# Crystals of two elements: net spin moment per atom, density of states near the Fermi level and degree of spin polarisation near the Fermi level

Calculated values of net spin moment per atom, density of states near the Fermi level and degree of spin polarisation near the Fermi level for 12 crystals of two elements follow. Method: rev-vdW-DF2. Program: VASP 6.6.1. The structures used here were first relaxed with PBEsol.

| crystal | net moment per atom (μB) | DOS within 0.2 eV of the Fermi level (states/eV per atom) | degree of spin polarisation (%) |
|---|---|---|---|
| CoGe (R-3m) | 0.10 | 0.839 | 17.00 |
| YNi5 (P6/mmm) | 0.22 | 1.024 | 20.38 |
| VCo3 (I4/mmm) | 0.45 | 1.157 | 17.35 |
| FeB (Pnma) | 0.55 | 0.807 | 77.42 |
| CoCu (CsCl type) | 0.72 | 0.903 | 71.79 |
| CoNi (Fd-3m) | 1.11 | 1.073 | 71.65 |
| YCo5 (P6/mmm) | 1.12 | 1.625 | 74.59 |
| Co4Pd (I4/mmm) | 1.38 | 1.095 | 70.22 |
| Co7Ir (Fmmm) | 1.39 | 1.486 | 34.03 |
| YFe5 (P6/mmm) | 1.46 | 0.919 | 1.70 |
| Co7Pd (Fmmm) | 1.47 | 1.130 | 73.68 |
| Fe3Sn (Fm-3m) | 1.49 | 0.878 | 31.27 |

FeB sits at the bottom in density of states near the Fermi level with 0.807 states/eV per atom. YCo5 sits at the top with 1.625 states/eV per atom. Across these crystals, the density of states near the Fermi level does not follow the net spin moment per atom in any clear way. Although CoNi and YCo5 are close in net spin moment per atom (1.11 μB and 1.12 μB), the density of states near the Fermi level of CoNi is 1.073 states/eV per atom and that of YCo5 is 1.625 states/eV per atom.